# Table of density of states near the Fermi level, net spin moment per atom and degree of spin polarisation near the Fermi level for crystals that contain iron

This table contains calculated density of states near the Fermi level, net spin moment per atom and degree of spin polarisation near the Fermi level for 10 crystals that contain iron. Method: r2SCAN. Program: the unnamed code. Lattice parameters and atomic positions come from an earlier relaxation with PBEsol.

```json
[
  {"crystal": "Fe3Sn", "structure": "P6_3/mmc", "DOS within 0.2 eV of the Fermi level (states/eV per atom)": 0.5, "net moment per atom (μB)": 1.895, "degree of spin polarisation (%)": 27.6},
  {"crystal": "Mn3FeNi3Pt", "structure": "P-4m2", "DOS within 0.2 eV of the Fermi level (states/eV per atom)": 0.5, "net moment per atom (μB)": 1.986, "degree of spin polarisation (%)": 38.1},
  {"crystal": "Fe5Co4Pt", "structure": "P4/mmm", "DOS within 0.2 eV of the Fermi level (states/eV per atom)": 0.4, "net moment per atom (μB)": 2.238, "degree of spin polarisation (%)": 40.5},
  {"crystal": "FeCo", "structure": "P2_1/m", "DOS within 0.2 eV of the Fermi level (states/eV per atom)": 0.6, "net moment per atom (μB)": 2.302, "degree of spin polarisation (%)": 52.7},
  {"crystal": "FeNi3", "structure": "Cu3Au type", "DOS within 0.2 eV of the Fermi level (states/eV per atom)": 0.6, "net moment per atom (μB)": 1.318, "degree of spin polarisation (%)": 55.6},
  {"crystal": "Fe3CoNiPd", "structure": "Cm", "DOS within 0.2 eV of the Fermi level (states/eV per atom)": 0.8, "net moment per atom (μB)": 1.872, "degree of spin polarisation (%)": 66.2},
  {"crystal": "Fe6CuPt", "structure": "P4/mmm", "DOS within 0.2 eV of the Fermi level (states/eV per atom)": 0.8, "net moment per atom (μB)": 2.138, "degree of spin polarisation (%)": 70.2},
  {"crystal": "FeNiAu2", "structure": "P4/mmm", "DOS within 0.2 eV of the Fermi level (states/eV per atom)": 0.9, "net moment per atom (μB)": 0.979, "degree of spin polarisation (%)": 70.8},
  {"crystal": "Fe3Pt", "structure": "Cu3Au type", "DOS within 0.2 eV of the Fermi level (states/eV per atom)": 0.9, "net moment per atom (μB)": 2.276, "degree of spin polarisation (%)": 72.6},
  {"crystal": "FeCO3", "structure": "R-3c", "DOS within 0.2 eV of the Fermi level (states/eV per atom)": 0.8, "net moment per atom (μB)": 0.800, "degree of spin polarisation (%)": 100.0}
]
```

Crystals with a higher degree of spin polarisation near the Fermi level tend to have a higher density of states near the Fermi level. Against the trend, FeCO3, although its degree of spin polarisation near the Fermi level (100.0 %) is higher than that of FeNiAu2 (70.8 %), has a density of states near the Fermi level of 0.8 states/eV per atom, which is lower than the 0.9 states/eV per atom of FeNiAu2.